Consider 12 point defects in crystals that contain oxygen. For each of them, gap between filled and empty levels, distance to the site's neighbours and change in volume per atom were calculated with r2SCAN, using the unnamed code, and the results are collected in the table.

```
crystal  crystal structure                      defect  gap between filled and empty levels (eV)  mean distance to neighbours (Å)  change in volume (%)
Ba3SnO               Pm-3m   N-doped, cell of 40 atoms                                       0.0                            2.696                 0.683
CaSnO3                 R-3  Se-doped, cell of 40 atoms                                       2.9                            2.598                 3.519
YTaO4                 P2/c                    12.5% Se                                       3.4                            2.495                17.719
TaInO4                P2/c                     3.12% P                                       1.4                            2.428                 2.485
TaGaO4                P2/c                     6.25% S                                       2.7                            2.304                 4.730
Li2O          antifluorite                    6.25% Cd                                       0.0                            2.253                12.557
PbTiO3                P4mm  Au-doped, cell of 40 atoms                                       0.4                            2.043                 1.483
BaTiO3                Amm2  Mo-doped, cell of 40 atoms                                       0.0                            2.030                -0.350
Mg2SiO4             Cmc2_1  Ga-doped, cell of 42 atoms                                       0.0                            1.974                 2.025
HfSn3O8               C222   V-doped, cell of 48 atoms                                       0.8                            1.965                -1.272
Ta2O5                 Pmmn                     6.25% V                                       2.0                            1.922                -0.848
WPb2O5                C2/m  Ta-doped, cell of 32 atoms                                       0.0                            1.855                -2.930
```

At the top of the range stands N-doped Ba3SnO, with a distance to the site's neighbours of 2.696 Å. At the bottom stands Ta-doped WPb2O5, with 1.855 Å. If the rows are compared pairwise, the one with the larger distance to the site's neighbours usually also has the larger change in volume per atom. Compare N-doped Ba3SnO with Li2O with 6.25% Cd. With 2.696 Å against 2.253 Å, N-doped Ba3SnO has the larger distance to the site's neighbours, and still its change in volume per atom is smaller: 0.683 % against 12.557 %. The 3 crystals that contain tin have a mean distance to the site's neighbours of 2.420 Å. The others average 2.145 Å.